I calculated the minimum direct gap and ionisation energy of 6 sheets that contain selenium with r2SCAN+rVV10, using VASP, and the table lists the results. The structures used here had been relaxed beforehand with PBE+D3(BJ), not with the method of the calculations themselves.

\begin{tabular}{lrrr}
\hline
crystal & form & minimum direct gap (eV) & ionisation energy (eV) \\
\hline
PtSe2 & 2 layers & 0.9 & 5.066 \\
WSe2 & parallel, Se over Se & 1.8 & 5.289 \\
Bi2Se2S & 3 layers & 0.6 & 5.706 \\
HfSe2 & 2 layers & 1.7 & 5.802 \\
ZrSe2 & 2 layers & 1.4 & 5.842 \\
SnSe2 & 5 layers & 1.1 & 6.142 \\
\hline
\end{tabular}

Knowing the minimum direct gap of a crystal in this table tells little about its ionisation energy. No crystal here exceeds the minimum direct gap of WSe2, which is 1.8 eV, and none falls below that of Bi2Se2S, which is 0.6 eV.